Formation energy, mean nearest-neighbour distance and density of states near the Fermi level of crystals of two elements

This table holds the formation energy, mean nearest-neighbour distance and density of states near the Fermi level that I calculated for 10 crystals of two elements. The calculations were done with optB86b-vdW in VASP.

```
crystal	formation energy (eV/atom)	mean nearest-neighbour distance (Å)	DOS within 0.2 eV of the Fermi level (states/eV per atom)
Fe2Co (Fmmm)	0.005	2.428	0.78
Pd2Si (antifluorite)	-0.576	2.468	0.60
TaPt2 (I4/mmm)	-0.750	2.747	0.42
Ta5Mo3 (P4/mmm)	-0.160	2.767	0.89
Al7Si (P4/mmm)	0.049	2.811	0.37
HfAl3 (I4/mmm)	-0.407	2.819	0.29
Hf2Cu (I4/mmm)	-0.167	2.822	0.50
SiSn (NiAs type)	0.352	2.836	0.53
ZrTi (P-3m1)	0.054	2.918	1.06
SiPb (NiAs type)	0.556	2.944	0.58
```

Crystals with a larger mean nearest-neighbour distance mostly have a higher formation energy as well. This does not hold for HfAl3 and Fe2Co. Although HfAl3 has the larger mean nearest-neighbour distance (2.819 Å against 2.428 Å), its formation energy of -0.407 eV/atom is lower than that of Fe2Co, 0.005 eV/atom. Comparing Hf2Cu with Al7Si gives another exception. Hf2Cu has the larger mean nearest-neighbour distance, 2.822 Å compared with 2.811 Å. Its formation energy, however, is lower, with -0.167 eV/atom for Hf2Cu and 0.049 eV/atom for Al7Si. HfAl3 and SiSn have nearly the same mean nearest-neighbour distance (2.819 Å and 2.836 Å), but clearly different formation energies: -0.407 eV/atom and 0.352 eV/atom. The largest value of formation energy in this set, 0.556 eV/atom, is that of SiPb. The smallest, -0.750 eV/atom, is that of TaPt2.